**Effective hole mass and band gap of crystals that contain antimony**

We calculated the effective hole mass and band gap of 19 crystals that contain antimony with PBE+D3(BJ), using CP2K. The results are collected in the table.

```
crystal,structure,hole mass (mₑ),band gap (eV)
BiSbBr6,C2,1.720,2.3
Na3SbO4,I-43m,2.148,2.1
Sb2SeSI2,P2_1/m,1.224,1.3
TlSbO2,P4mm,0.837,1.2
Sb2TeSI2,Pmn2_1,0.739,0.9
Al5Sb3As2,I-4m2,0.194,0.9
Al4SbAs2P,Cm,0.247,0.9
GeSbSe,Pnna,0.408,0.8
Ca4Sb2O,I4/mmm,0.244,0.8
Sb2Se3,Pnma,0.389,0.7
Al3InSbAs3,Ima2,0.205,0.6
KNa2SbBr6,P4/m,0.472,0.6
Al2SbP,P-4m2,0.242,0.6
Al3GaSbAs3,Ima2,0.190,0.5
Al4Sb2AsP,Cm,0.220,0.5
Ca2Sb2Te5,P-3m1,0.191,0.4
BiSbTe2S,R3m,0.147,0.3
Bi4Sb4TeSe5S6,Pm,0.231,0.3
GaAlSb2,Cm,0.095,0.3
```

There was a general trend in the table for the effective hole mass to be larger when the band gap was larger. An exception to this was found in Al5Sb3As2 compared with KNa2SbBr6: 0.9 eV against 0.6 eV for the band gap, which is larger for Al5Sb3As2, but 0.194 mₑ against 0.472 mₑ for the effective hole mass, which is smaller for Al5Sb3As2. Of the crystals in the table, Na3SbO4 had the largest effective hole mass (2.148 mₑ) and GaAlSb2 the smallest effective hole mass (0.095 mₑ). For the 3 crystals that contain oxygen, the mean effective hole mass came to 1.076 mₑ, compared with 0.432 mₑ for the others.

Calculated with PBE+D3(BJ), band gaps are usually below the measured ones.